This entry holds the defect formation energy and density of states near the Fermi level of 15 point defects in crystals that contain nickel, as calculated with PBE in the unnamed code.

```
crystal      crystal structure                                                       defect  defect formation energy (eV)  DOS within 0.4 eV of the Fermi level (states/eV per atom)
Ni3IrSi4                    Pm                          Si-on-Ir antisite, cell of 32 atoms                           3.0                                                        0.3
In2Ni3S2                  R-3m                             N interstitial, cell of 29 atoms                           2.8                                                        0.5
Co2NiS4                 spinel                                 Co vacancy, cell of 27 atoms                           2.7                                                        0.6
Co3NiSi8                  Pmmm                   Co vacancy (site 2 of 2), cell of 23 atoms                           2.5                                                        0.3
NiS                  NiAs type                             N interstitial, cell of 37 atoms                           2.3                                                        0.8
Zr2Ni                   I4/mcm                                 Ni vacancy, cell of 23 atoms                           2.0                                                        1.2
AlNi                      R-3m                             C interstitial, cell of 33 atoms                           1.6                                                        0.5
Fe6Co5Ni                  Pmmm                   Co vacancy (site 2 of 3), cell of 23 atoms                           1.5                                                        0.8
Co2Ni2SiGe                  Pm  Co-on-Ge antisite (next to 6 Co and 4 Ni), cell of 24 atoms                           1.3                                                        0.9
Ni2B                    I4/mcm                                  B vacancy, cell of 23 atoms                           0.4                                                        0.8
LaYNi2C4                  Pmm2                           La-on-Y antisite, cell of 32 atoms                           0.3                                                        0.4
Ni3IrSi2Ge2               I4mm  Ir-on-Ni antisite (next to 4 Ge and 2 Si), cell of 32 atoms                           0.1                                                        0.3
Fe2Ni2PdPt3               Cmmm                          Fe-on-Ni antisite, cell of 32 atoms                           0.0                                                        0.9
Fe2Ni                   I4/mmm                             N interstitial, cell of 28 atoms                          -0.1                                                        0.8
Al4NiCu2                   R3m            Ni-on-Al antisite (site 3 of 4), cell of 28 atoms                          -0.8                                                        0.5
```

There is no clear link between density of states near the Fermi level and defect formation energy in this set. Averaged over the 3 crystals that contain sulfur, the defect formation energy is 2.6 eV. For the rest it is 1.0 eV. The highest defect formation energy in the table belongs to the Si-on-Ir antisite in Ni3IrSi4 (3.0 eV), the lowest to the Ni-on-Al antisite in Al4NiCu2 (-0.8 eV).

All defects are taken as neutral. Their energies refer to atoms exchanged with the pure elements.